### Films with (110) faces: minimum direct gap and ionisation energy

The table below gathers 10 films with (110) faces and gives their minimum direct gap and ionisation energy, all calculated with SCAN in VASP 6.6.1. The structures themselves were not optimized in this step but had already been relaxed with PBEsol.

| crystal | crystal structure | film | minimum direct gap (eV) | ionisation energy (eV) |
|---|---|---|---|---|
| HfTiO4(110) | I4_1md | 4.7 Å | 4.25 | 8.222 |
| ScAlN2(110) | P4/mmm | 6.4 Å | 1.68 | 3.737 |
| BAs(110) | zinc blende | 21.9 Å | 1.76 | 5.264 |
| CsI(110) | rock salt | 5.4 Å | 4.49 | 5.610 |
| ZnTe(110) | zinc blende | 6.4 Å | 2.15 | 5.349 |
| AlN(110) | rock salt | 8.6 Å | 1.35 | 4.734 |
| AlSb(110) | zinc blende | 17.4 Å | 1.41 | 5.026 |
| GaSb(110) | zinc blende | 10.8 Å | 0.80 | 4.587 |
| Y2ScInN4(110) | P4mm | 9.5 Å | 1.38 | 3.601 |
| SnO2(110) | rutile | 6.7 Å | 1.54 | 8.117 |

The highest ionisation energy in the table belongs to HfTiO4(110), at 8.222 eV, while Y2ScInN4(110) sits at the other end with 3.601 eV. In most cases, the crystals with the higher ionisation energy are also the ones with the larger minimum direct gap. AlN(110) and ScAlN2(110) go against the tendency: AlN(110) has the higher ionisation energy of the two (4.734 eV against 3.737 eV), while its minimum direct gap is smaller (1.35 eV against 1.68 eV). Also at odds with the trend are GaSb(110) and Y2ScInN4(110). The ionisation energy of GaSb(110) is higher (4.587 eV against 3.601 eV for Y2ScInN4(110)), and yet Y2ScInN4(110) shows a minimum direct gap of 1.38 eV while that of GaSb(110) is 0.80 eV, so it is GaSb(110) whose minimum direct gap is smaller. Averaged over the 3 crystals that contain nitrogen, the ionisation energy comes to 4.024 eV. The remaining crystals average 6.025 eV.